Mean nearest-neighbour distance and surface energy for films with (001) faces

For each of 17 films with (001) faces, the mean nearest-neighbour distance and surface energy were calculated using PBE as implemented in CP2K 2026.2, and the results are collected in the following table.

```
crystal        crystal structure    film  mean nearest-neighbour distance (Å)  surface energy (J/m²)
Zr3CN2(001)               I4/mmm  13.8 Å                                 2.27                    1.2
RuGe(001)                  P2_13   9.7 Å                                 2.49                    1.6
Ti2NbCN2(001)               Immm  13.7 Å                                 2.11                    2.4
Pt(001)                      fcc   4.0 Å                                 2.75                    1.9
HfO2(001)               I4_1/amd  13.1 Å                                 2.06                    1.3
PbSe(001)              rock salt  12.4 Å                                 2.90                    0.2
LuTaO4(001)                 P2/c  10.5 Å                                 1.94                    1.3
Ta(001)                      bcc  13.3 Å                                 2.81                    2.5
Ti2N(001)               I4_1/amd   4.4 Å                                 2.10                    1.8
PdSe2(001)                  Pa-3   9.4 Å                                 2.49                    0.2
ScAlO3(001)                 Pnma   5.0 Å                                 1.89                    1.6
Ba2PbO4(001)              I4/mmm  20.1 Å                                 2.35                    0.5
TaNO(001)                 P2_1/c  10.1 Å                                 1.96                    1.6
GeO2(001)                 rutile   5.8 Å                                 1.82                    1.0
Ag4WO4(001)               I4/mmm   9.7 Å                                 2.12                    0.1
SrO(001)               rock salt  10.4 Å                                 2.53                    0.5
ZnO(001)               rock salt  10.7 Å                                 2.16                    0.6
```

Within this set, the surface energy shows no systematic dependence on the mean nearest-neighbour distance. The surface energy ranges from 0.1 J/m² for Ag4WO4(001) to 2.5 J/m² for Ta(001).